The table lists 16 crystals that contain copper with their volume per atom, formation energy and density of states near the Fermi level. All values were calculated with PBE in VASP.

```
crystal,structure,volume per atom (Å³),formation energy (eV/atom),DOS within 0.2 eV of the Fermi level (states/eV per atom)
GaCuS2,P3m1,19.5,-0.482,0.1
La2CuAgSb4,P-4m2,26.1,-0.725,0.3
GaCuSi,P4/nmm,16.3,0.083,0.3
InCuAu2,P4/mmm,17.5,-0.080,0.3
Mn2NiCuSb2,R3m,18.1,-0.064,0.3
CuBi,NiAs type,22.0,0.095,0.4
Al3Cu,P6_3/mmc,16.0,0.034,0.4
NiCuAgSn,Pmn2_1,15.5,0.003,0.4
GaCuBSe4,I-4,21.0,-0.261,0.4
Cu3Mo,P-6m2,13.2,0.201,0.7
MgCuNCl,I-4m2,13.9,-0.182,0.8
CuAg2Mo2,I4mm,15.6,0.401,0.8
FeCu2,fluorite,14.6,0.644,0.9
Nb2CuIr,Pmm2,15.8,-0.217,0.9
TaCu,P4/nmm,15.4,0.147,0.9
Ti3Al2Cu,P2/m,15.6,-0.291,1.0
```

In most cases, a crystal with a higher density of states near the Fermi level has a smaller volume per atom. This is a tendency, not a law. Compare Ti3Al2Cu and Cu3Mo: density of states near the Fermi level 1.0 states/eV per atom and 0.7 states/eV per atom, volume per atom 15.6 Å³ and 13.2 Å³. Here the crystal with the higher density of states near the Fermi level has the larger volume per atom, against the trend. Compare CuBi with GaCuSi as well. Their densities of states near the Fermi level are 0.4 states/eV per atom and 0.3 states/eV per atom, so the density of states near the Fermi level of CuBi is higher. Their volumes per atom are 22.0 Å³ and 16.3 Å³. The volume per atom of CuBi is thus larger, which again goes against the trend. The volume per atom ranges from 13.2 Å³ for Cu3Mo to 26.1 Å³ for La2CuAgSb4. Volumes from PBE are usually slightly too large. The densities are then slightly too low.